For 10 films that contain silver, the mean nearest-neighbour distance and surface energy given below were computed with MACE 0.3.16 at the MACE-MPA-0 level.

```
crystal          crystal structure    film  mean nearest-neighbour distance (Å)  surface energy (J/m²)
Ag3Sn(001)                    Pmmn  10.5 Å                                 2.95                   0.55
CrAgTe2(11-20)                 R3m   8.2 Å                                 2.69                   0.33
Ag3Pd(11-20)                 P-6m2   7.0 Å                                 2.80                   0.99
In2CuAgS4(100)                 I-4   8.4 Å                                 2.35                   0.74
AlCoAg(110)                   I4mm  12.2 Å                                 2.47                   1.40
CrAgS2(11-20)                  R3m   7.1 Å                                 2.32                   0.48
LaAgSb2(100)                P4/nmm   8.8 Å                                 2.96                   0.77
Cu3AgO2(0001)                 R-3m  12.5 Å                                 1.92                   0.29
TaAgO3(11-20)                 R-3c   8.2 Å                                 2.02                   0.86
AgSbTeSe(11-20)               P3m1   4.2 Å                                 2.65                   0.09
```

The mean nearest-neighbour distance and the surface energy do not appear to be correlated in any systematic way for these crystals. The highest surface energy in the table, 1.40 J/m², belongs to AlCoAg(110), and the lowest, 0.09 J/m², to AgSbTeSe(11-20).